For 14 crystals of space group Immm, the table gives the shear modulus and mean nearest-neighbour distance as PBEsol calculations in Quantum ESPRESSO yield them.

| crystal | shear modulus (GPa) | mean nearest-neighbour distance (Å) |
|---|---|---|
| NiW2B2 | 209.1 | 2.085 |
| Si3GeO8 | 184.4 | 1.779 |
| Sc2AlN3 | 159.7 | 2.125 |
| Y2Sc3N5 | 141.9 | 2.272 |
| HfSi2SnO8 | 129.1 | 1.842 |
| Sc2InN3 | 125.8 | 2.221 |
| Hf3SiO8 | 105.1 | 1.906 |
| VNi2 | 99.0 | 2.487 |
| Y2InN3 | 97.5 | 2.384 |
| Hf2TeN2 | 54.6 | 2.293 |
| Sr2CaF6 | 35.7 | 2.399 |
| MgPb2S3 | 30.7 | 2.733 |
| InTe | 25.9 | 2.911 |
| RbO | 10.9 | 2.140 |

At the top of the range in mean nearest-neighbour distance stands InTe with 2.911 Å. At the bottom stands Si3GeO8 with 1.779 Å. A higher shear modulus usually goes with a smaller mean nearest-neighbour distance, although the trend is not strict. One exception involves VNi2 and RbO. Although VNi2 has the higher shear modulus, with 99.0 GPa against 10.9 GPa, its mean nearest-neighbour distance of 2.487 Å is larger than that of RbO, 2.140 Å. The comparison of Y2Sc3N5 with Hf3SiO8 gives a further counterexample. Here Y2Sc3N5 has the higher shear modulus (141.9 GPa against 105.1 GPa), and its mean nearest-neighbour distance nonetheless is larger (2.272 Å against 1.906 Å).